# Density of states near the Fermi level and maximum atomic spin moment of films that contain iron

The density of states near the Fermi level and maximum atomic spin moment given below were computed for 12 films that contain iron at the WC level, with GPAW used for all runs. Prior to these calculations, the geometries were relaxed using another method, PBEsol.

<table>
<tr><th>crystal</th><th>crystal structure</th><th>film</th><th>DOS within 0.2 eV of the Fermi level (states/eV per atom)</th><th>max. spin moment of an atom (μB)</th></tr>
<tr><td>Fe2Co3W(010)</td><td>–</td><td>12 Å, W at the surface</td><td>1.2</td><td>2.5</td></tr>
<tr><td>FeB(001)</td><td>Pnma</td><td>4.0 Å</td><td>0.4</td><td>2.2</td></tr>
<tr><td>Fe2As(100)</td><td>P4/nmm</td><td>7.1 Å</td><td>1.1</td><td>2.4</td></tr>
<tr><td>FeCoB(010)</td><td>Ima2</td><td>7.5 Å</td><td>0.9</td><td>2.5</td></tr>
<tr><td>FeCo2Ru(110)</td><td>–</td><td>8 Å, Ru at the surface</td><td>1.0</td><td>2.7</td></tr>
<tr><td>FeB4(010)</td><td>Pnnm</td><td>7.9 Å</td><td>0.3</td><td>0.5</td></tr>
<tr><td>Fe2O3(0001)</td><td>R-3c</td><td>6.6 Å</td><td>0.8</td><td>3.3</td></tr>
<tr><td>FeGe(001)</td><td>P2_13</td><td>11.5 Å</td><td>1.0</td><td>1.9</td></tr>
<tr><td>FeCo(100)</td><td>Cmmm</td><td>6.9 Å</td><td>1.1</td><td>2.8</td></tr>
<tr><td>MnFeSeS(11-20)</td><td>R3m</td><td>5.2 Å</td><td>0.8</td><td>3.5</td></tr>
<tr><td>Fe3Pt(111)</td><td>Cu3Au type</td><td>4.2 Å</td><td>1.3</td><td>2.7</td></tr>
<tr><td>Fe2Si(001)</td><td>I4/mmm</td><td>17.6 Å</td><td>0.9</td><td>2.1</td></tr>
</table>

The largest maximum atomic spin moment in the table is found for MnFeSeS(11-20) (3.5 μB), and the smallest maximum atomic spin moment for FeB4(010) (0.5 μB). When density of states near the Fermi level is compared with maximum atomic spin moment, no clear pattern is found for these crystals. When only the 3 crystals that contain boron are considered, the mean maximum atomic spin moment is 1.7 μB. The rest average 2.7 μB.